# Table of maximum zone-centre phonon frequency without LO shift and transverse speed of sound for crystals that contain tantalum

Using MACE with MACE-MPA-0, I obtained maximum zone-centre phonon frequency without LO shift and transverse speed of sound for 12 crystals that contain tantalum. These are listed in the table.

```
crystal,structure,"max. phonon at Γ, no LO shift (cm⁻¹)",transverse speed of sound (km/s)
ScTaGa2Ag2,Pmc2_1,221.9,2.08
Ta3AlRu2,P4/mmm,225.3,2.43
TaAlCo,Cmmm,335.4,2.21
Ta3Nb3Si4,Amm2,415.6,3.56
Ta3WN4,Imm2,482.4,2.87
Ta4Cr2N3,C2/m,488.6,2.47
TiTaN2,R-3m,499.2,3.09
TaAlWC,R3m,513.1,2.19
Sr2LaTaN4,C2/m,562.7,3.30
Ta2Nb4C3,C2/m,605.7,3.12
Ta3Nb4C7,C2/m,639.6,4.33
Ta4VC5,C2/m,683.2,3.97
```

In most cases I see a higher maximum zone-centre phonon frequency without LO shift go along with a higher transverse speed of sound. This does not hold for Ta3Nb3Si4 and TaAlWC. Although Ta3Nb3Si4 has the higher transverse speed of sound (3.56 km/s against 2.19 km/s), its maximum zone-centre phonon frequency without LO shift of 415.6 cm⁻¹ is lower than that of TaAlWC, 513.1 cm⁻¹.

The mean maximum zone-centre phonon frequency without LO shift is 610.4 cm⁻¹ for the 4 crystals that contain carbon and 403.9 cm⁻¹ for those that do not. I obtain almost equal transverse speeds of sound for Ta3AlRu2 and Ta4Cr2N3, 2.43 km/s and 2.47 km/s, yet a maximum zone-centre phonon frequency without LO shift of 225.3 cm⁻¹ for Ta3AlRu2 and 488.6 cm⁻¹ for Ta4Cr2N3. I find the highest maximum zone-centre phonon frequency without LO shift for Ta4VC5 (683.2 cm⁻¹) and the lowest for ScTaGa2Ag2 (221.9 cm⁻¹).